Using VASP with r2SCAN, we calculated the volume per atom and band gap of 7 crystals of space group Fddd. The results are tabulated here.

\begin{tabular}{lrr}
\hline
crystal & volume per atom (Å³) & band gap (eV) \\
\hline
K2NbAgS4 & 27.919 & 2.44 \\
SnO2 & 22.956 & 2.66 \\
Nb & 18.307 & 0.00 \\
HfSi2 & 15.963 & 0.00 \\
Ag2SeO4 & 14.747 & 0.79 \\
VPdPt & 14.290 & 0.00 \\
Na2SeO4 & 13.718 & 4.28 \\
\hline
\end{tabular}

We see no systematic dependence of volume per atom on band gap here. Among all entries, K2NbAgS4 has the largest volume per atom at 27.919 Å³, while Na2SeO4 has the smallest at 13.718 Å³.